**Table of mean nearest-neighbour distance, density and minimum direct gap for crystals that contain germanium**

For 13 crystals that contain germanium, we calculated the mean nearest-neighbour distance, density and minimum direct gap with PBE+D3(BJ) in VASP 6.6.1, and the results are listed in the table.

```json
[
  {"crystal": "Si2GeO6", "structure": "C222", "mean nearest-neighbour distance (Å)": 1.63, "density (g/cm³)": 2.8, "minimum direct gap (eV)": 4.612},
  {"crystal": "SiGeP2", "structure": "P3m1", "mean nearest-neighbour distance (Å)": 2.29, "density (g/cm³)": 3.0, "minimum direct gap (eV)": 1.127},
  {"crystal": "K2GeBr6", "structure": "P2_1/c", "mean nearest-neighbour distance (Å)": 2.70, "density (g/cm³)": 3.8, "minimum direct gap (eV)": 0.912},
  {"crystal": "SiGeN2F2", "structure": "Cmmm", "mean nearest-neighbour distance (Å)": 1.88, "density (g/cm³)": 4.5, "minimum direct gap (eV)": 1.854},
  {"crystal": "MgGeO2", "structure": "Amm2", "mean nearest-neighbour distance (Å)": 1.99, "density (g/cm³)": 4.6, "minimum direct gap (eV)": 1.386},
  {"crystal": "Mg2GeSnN4", "structure": "Pc", "mean nearest-neighbour distance (Å)": 1.98, "density (g/cm³)": 4.7, "minimum direct gap (eV)": 1.759},
  {"crystal": "GeSnSe2S2", "structure": "Pm", "mean nearest-neighbour distance (Å)": 2.53, "density (g/cm³)": 5.1, "minimum direct gap (eV)": 0.374},
  {"crystal": "SiGeO4", "structure": "Cmmm", "mean nearest-neighbour distance (Å)": 1.82, "density (g/cm³)": 5.2, "minimum direct gap (eV)": 2.739},
  {"crystal": "GeSbSe", "structure": "Pnna", "mean nearest-neighbour distance (Å)": 2.49, "density (g/cm³)": 5.3, "minimum direct gap (eV)": 0.836},
  {"crystal": "Si3Ge3N8", "structure": "R-3m", "mean nearest-neighbour distance (Å)": 1.90, "density (g/cm³)": 5.3, "minimum direct gap (eV)": 2.684},
  {"crystal": "GeO2", "structure": "P4_2/mnm", "mean nearest-neighbour distance (Å)": 1.90, "density (g/cm³)": 6.0, "minimum direct gap (eV)": 1.384},
  {"crystal": "Ge3N4", "structure": "Fd-3m", "mean nearest-neighbour distance (Å)": 1.94, "density (g/cm³)": 6.4, "minimum direct gap (eV)": 1.943},
  {"crystal": "PbGeO3", "structure": "Cmcm", "mean nearest-neighbour distance (Å)": 2.06, "density (g/cm³)": 8.8, "minimum direct gap (eV)": 1.868}
]
```

Of all the crystals listed, K2GeBr6 has the largest mean nearest-neighbour distance (2.70 Å) and Si2GeO6 the smallest (1.63 Å). Compare mean nearest-neighbour distance and minimum direct gap and you find that the larger the mean nearest-neighbour distance, the smaller the minimum direct gap, in most but not all cases. PbGeO3 and GeO2 run against this: PbGeO3 has the larger mean nearest-neighbour distance (2.06 Å against 1.90 Å), yet its minimum direct gap is larger (1.868 eV against 1.384 eV).